Formation energy and volume per atom for crystals that contain nickel

This page gathers formation energy and volume per atom for 10 crystals that contain nickel. None of these numbers are measured. They come from optB86b-vdW calculations run in VASP. Unlike the other columns, the mean atomic mass is taken from the formula and not from the calculations.

| crystal | structure | formation energy (eV/atom) | volume per atom (Å³) | mean atomic mass (u) |
|---|---|---|---|---|
| In2Ni3Pd | P-6m2 | -0.0779 | 16.215 | 85.36 |
| In2Ni3Cu | P-6m2 | -0.0437 | 15.836 | 78.21 |
| CoNi2Si6 | Immm | -0.4130 | 13.000 | 38.31 |
| Ni2SiGe | P2_1/m | -0.4105 | 12.866 | 54.53 |
| NiCu2Pt | P4/mmm | -0.0660 | 12.398 | 95.22 |
| Ni2Mo | Immm | -0.1027 | 12.093 | 71.11 |
| Ni2ReSi | Heusler | 0.1067 | 12.045 | 82.92 |
| NiSi | CsCl type | -0.2677 | 11.300 | 43.39 |
| VNi2 | Immm | -0.2562 | 11.204 | 56.11 |
| Fe2Ni | Cmme | 0.0196 | 11.029 | 56.79 |

Sorting by volume per atom does not bring any clear order into mean atomic mass for this set. The largest volume per atom in the table belongs to In2Ni3Pd (16.215 Å³). The smallest volume per atom belongs to Fe2Ni (11.029 Å³).